Results for films with (11-20) faces: electron affinity, minimum direct gap and ionisation energy

This table contains electron affinity, minimum direct gap and ionisation energy of 7 films with (11-20) faces. The values come from PBE+D3(BJ) calculations run in SIESTA. The crystal structures were relaxed with r2SCAN beforehand.

```
crystal           crystal structure    film  electron affinity (eV)  minimum direct gap (eV)  ionisation energy (eV)
CaClF(11-20)               P6_3/mmc   7.9 Å                   1.179                     5.62                    6.80
MgZnSe2(11-20)                 P3m1   8.3 Å                   3.389                     2.68                    6.07
CaSb2O6(11-20)                P-31m   8.0 Å                   5.107                     1.78                    6.89
NaBiS2(11-20)                  R-3m  16.3 Å                   3.006                     1.63                    4.60
GaAlAs2(11-20)                  R3m   8.1 Å                   3.898                     1.61                    5.06
InB3Sb2P2(11-20)                R3m   7.4 Å                   4.254                     0.88                    4.88
CsCd4P3(11-20)                 R-3m  10.9 Å                   3.401                     0.29                    3.69
```

Minimum direct gap and ionisation energy tend to move together here. Crystals with a larger minimum direct gap mostly show a higher ionisation energy. CaClF(11-20) and CaSb2O6(11-20) do not follow this tendency. CaClF(11-20) has the larger minimum direct gap (5.62 eV against 1.78 eV), but its ionisation energy is lower (6.80 eV against 6.89 eV). The largest minimum direct gap in the table belongs to CaClF(11-20) (5.62 eV), the smallest to CsCd4P3(11-20) (0.29 eV).